We calculated the densities of states near the Fermi level of 11 crystals of space group Pm with r2SCAN+rVV10, using VASP 6.6.1. The results are given in the table. We took the structures from earlier relaxations with r2SCAN. Mean atomic masses are taken from the formulas, not from the calculations.

| crystal | mean atomic mass (u) | DOS within 0.2 eV of the Fermi level (states/eV per atom) |
|---|---|---|
| ZrTi3Si3Ge | 48.96 | 0.272 |
| NiPd2RuSi4 | 60.62 | 0.215 |
| CoPd3Si3Ge | 66.88 | 0.260 |
| Al2Ni2Cu3Ag3 | 68.56 | 0.485 |
| Hf2V2Si3Ge | 76.97 | 0.492 |
| CoNiPt2Si4 | 77.52 | 0.280 |
| Ta2NbCN2 | 82.47 | 0.208 |
| NiPdPt2Si4 | 83.45 | 0.260 |
| ZrHfSiGe | 92.61 | 0.291 |
| CoPtIr2Si4 | 93.85 | 0.215 |
| CoNiPt2Ge4 | 99.79 | 0.354 |

The density of states near the Fermi level ranges from 0.208 states/eV per atom for Ta2NbCN2 to 0.492 states/eV per atom for Hf2V2Si3Ge. The mean atomic mass shows no clear trend with the density of states near the Fermi level.